Here we look at 10 point defects in crystals that contain nitrogen. For each one, the change in volume per atom, substitution energy and distance to the site's neighbours were computed with PET-OMat-S, using UPET, and the results are collected in the table.

```
crystal,crystal structure,defect,change in volume (%),substitution energy (eV),mean distance to neighbours (Å)
YAl3N4,C2/m,"Ti-doped, cell of 32 atoms",1.3,-0.76,2.13
InN,rock salt,"Mn-doped, cell of 32 atoms",-1.7,0.07,2.16
MoN,P6_3/mmc,"Mn-doped, −0.8% biaxial strain in the (0001) plane, cell of 32 atoms",-0.4,0.35,2.17
TaNbN2,P-6m2,"C-doped, cell of 36 atoms",0.2,0.97,2.21
ZrTi2N3,I4/mmm,"V-doped, cell of 30 atoms",-0.4,1.55,2.19
Ga2In2AsN3,R3m,"Pb-doped, cell of 32 atoms",1.8,1.85,2.30
HfTi7N4,Amm2,"C-doped, cell of 24 atoms",0.6,1.94,2.11
Ge3N4,P31c,"In-doped, cell of 28 atoms",3.1,2.32,2.07
LuSc3N4,R-3m,"Ca-doped, cell of 32 atoms",1.5,3.18,2.38
Si3N4,P31c,"Sb-doped, cell of 28 atoms",4.7,6.34,2.01
```

Sort the rows by substitution energy and the change in volume per atom mostly climbs along with it, so a higher substitution energy usually means a larger change in volume per atom. V-doped ZrTi2N3 and Ti-doped YAl3N4 run against this tendency. V-doped ZrTi2N3 has the higher substitution energy of the two (1.55 eV and -0.76 eV), while its change in volume per atom is smaller (-0.4 % and 1.3 %). Start by finding the ends of the range. Sb-doped Si3N4 has the largest change in volume per atom in the table, 4.7 %, and Mn-doped InN has the smallest change in volume per atom, -1.7 %.

We treat the defects as neutral, and their energies are given for atoms exchanged with the pure elements.